Listed below are 9 films with (001) faces with their minimum direct gap, electron affinity and ionisation energy. The values were calculated in VASP 6.6.1 at the LDA level. All crystals were taken in structures that had already been relaxed with PBEsol.

| crystal | crystal structure | film | minimum direct gap (eV) | electron affinity (eV) | ionisation energy (eV) |
|---|---|---|---|---|---|
| ZrSiO4(001) | I4_1/a | 7.8 Å | 4.201 | 3.6 | 7.75 |
| MgTa2O6(001) | P4_2/mnm | 13.8 Å | 2.541 | 5.2 | 7.75 |
| SiGe(001) | Pmma | 5.5 Å, H-capped | 1.752 | 3.6 | 5.32 |
| TiO2(001) | I4_1/amd | 14.3 Å | 1.694 | 5.2 | 6.56 |
| LiGaO2(001) | I4_1/amd | 4.3 Å | 1.292 | 5.2 | 6.08 |
| InS(001) | Pnnm | 7.9 Å | 1.284 | 4.6 | 5.75 |
| Si(001) | C2/m | 11.0 Å, H-capped | 1.200 | 4.1 | 5.09 |
| Ir2SbAsS2(001) | P2_1 | 5.9 Å | 0.451 | 4.7 | 5.12 |
| ScN(001) | rock salt | 4.5 Å | 0.322 | 3.3 | 3.64 |

The calculated minimum direct gap was largest for ZrSiO4(001) (4.201 eV) and smallest for ScN(001) (0.322 eV). In most cases, a larger minimum direct gap went with a higher ionisation energy.

One counterexample was SiGe(001), whose minimum direct gap of 1.752 eV was larger than that of LiGaO2(001), at 1.292 eV. Its ionisation energy, 5.32 eV, was nevertheless lower than the 6.08 eV found for LiGaO2(001). A mean minimum direct gap of 2.432 eV was found for the 4 crystals that contain oxygen, compared with 1.002 eV for the remaining ones.